Below you will find 13 point defects in crystals that contain silicon, each with its substitution energy and distance to the site's neighbours. These numbers were calculated, not measured: the method is MACE-MPA-0, and the program is MACE 0.3.16.

| crystal | crystal structure | defect | substitution energy (eV) | mean distance to neighbours (Å) |
|---|---|---|---|---|
| MoSi3C4 | Cm | P-doped, cell of 32 atoms | 1.21 | 1.849 |
| Si2GeN4 | I-42d | Al-doped, cell of 28 atoms | −1.92 | 1.870 |
| ZrHfSi2O8 | I-4m2 | Sb-doped, cell of 36 atoms | 6.38 | 1.871 |
| Si3GeSn2C4 | R3m | B-doped, cell of 30 atoms | −0.43 | 1.909 |
| Si5Ge2 | Imm2 | C-doped, cell of 28 atoms | 1.51 | 2.023 |
| Si3C | P3m1 | N-doped, cell of 36 atoms | −0.61 | 2.043 |
| Si3Ge4Sn | Pmm2 | C-doped, cell of 32 atoms | 1.41 | 2.127 |
| LuScSi2O7 | C2 | Ca-doped, cell of 44 atoms | 2.25 | 2.365 |
| CoNiSi4 | R-3m | Ru-doped, cell of 24 atoms | 0.73 | 2.412 |
| Si5Ge | P2/m | Al-doped, cell of 24 atoms | 0.42 | 2.443 |
| LaCu2Si2 | I4/mmm | Pt-doped, cell of 25 atoms | −1.30 | 2.470 |
| CoPtSi4 | R-3m | Al-doped, cell of 24 atoms | 2.93 | 2.575 |
| RuSi | P2_13 | Ga-doped, cell of 32 atoms | 0.69 | 2.740 |

The highest substitution energy belongs to Sb-doped ZrHfSi2O8 (6.38 eV), and the lowest to Al-doped Si2GeN4 (−1.92 eV). If you compare the distance to the site's neighbours with the substitution energy, no clear pattern shows up in this table. For Al-doped Si2GeN4, the distance to the site's neighbours is 1.870 Å and the substitution energy is −1.92 eV. For Sb-doped ZrHfSi2O8, the distance to the site's neighbours is close at 1.871 Å, but the substitution energy is clearly different at 6.38 eV.

We treat every defect as neutral, with energies given for atoms exchanged with the pure elements.